Crystals of space group P4/mmm compared by minimum direct gaps

Calculated values of minimum direct gaps are tabulated for 10 crystals of space group P4/mmm. The method is PBE and the program GPAW. The geometries used here come from relaxations with LDA. The mean atomic mass needs no calculation beyond the formula itself.

```
crystal     minimum direct gap (eV)  mean atomic mass (u)
KLaTi2O6                      2.140                 36.97
ZrHfPb2O6                     2.432                 78.01
Sr2ZrTiO6                     2.595                 41.03
NbAlPb2O6                     0.761                 63.03
ZrTiPb2O6                     1.643                 64.95
ScAlN2                        0.651                 24.99
Ba2ZrPbO6                     2.096                 66.91
K2TaNbO6                      2.062                 44.80
ZrTi2Pb3O9                    1.605                 63.50
Ba2TiSnO6                     3.047                 53.72
```

The mean atomic mass does not follow the minimum direct gap in any evident way in these data. At 3.047 eV, the minimum direct gap of Ba2TiSnO6 is the largest in the table. That of ScAlN2, 0.651 eV, is the smallest. Ba2ZrPbO6 (2.096 eV) and K2TaNbO6 (2.062 eV) are close in minimum direct gap. Their mean atomic masses, 66.91 u and 44.80 u, are not.